## Calculated minimum direct gaps of crystals of three elements

The table holds minimum direct gaps for 11 crystals of three elements. The values come from optB86b-vdW calculations run in VASP. Relaxation of the structures was done first, with PBEsol. The mean atomic mass is not a calculated result. It follows from the formula.

| crystal | structure | mean atomic mass (u) | minimum direct gap (eV) |
|---|---|---|---|
| Zn2CdO3 | Imm2 | 48.5 | 0.2 |
| Hg3Pb2Te5 | I-4m2 | 165.4 | 0.5 |
| Cs4PCl | P-6m2 | 99.7 | 0.6 |
| Ba2CaAs2 | Cmc2_1 | 92.9 | 0.8 |
| NaAuO2 | Cmcm | 63.0 | 1.4 |
| Ce2HfO6 | P-3m1 | 61.6 | 1.7 |
| MgZnO2 | Pmc2_1 | 30.4 | 2.2 |
| GaAlN2 | P4/nmm | 31.2 | 2.3 |
| ScInO3 | R32 | 41.6 | 3.2 |
| ZrHfO4 | P2_1/c | 55.6 | 3.8 |
| AlGaO3 | R-3 | 28.9 | 4.3 |

- Where the minimum direct gap is larger, the mean atomic mass is mostly lower.
- Compare Ba2CaAs2 with Zn2CdO3: minimum direct gap 0.8 eV against 0.2 eV, mean atomic mass 92.9 u against 48.5 u. The minimum direct gap of Ba2CaAs2 is larger, yet its mean atomic mass is higher.
- The mean minimum direct gap is 2.4 eV among the 7 crystals that contain oxygen and 1.1 eV among the rest.
- The largest minimum direct gap in the table belongs to AlGaO3 (4.3 eV), the smallest to Zn2CdO3 (0.2 eV).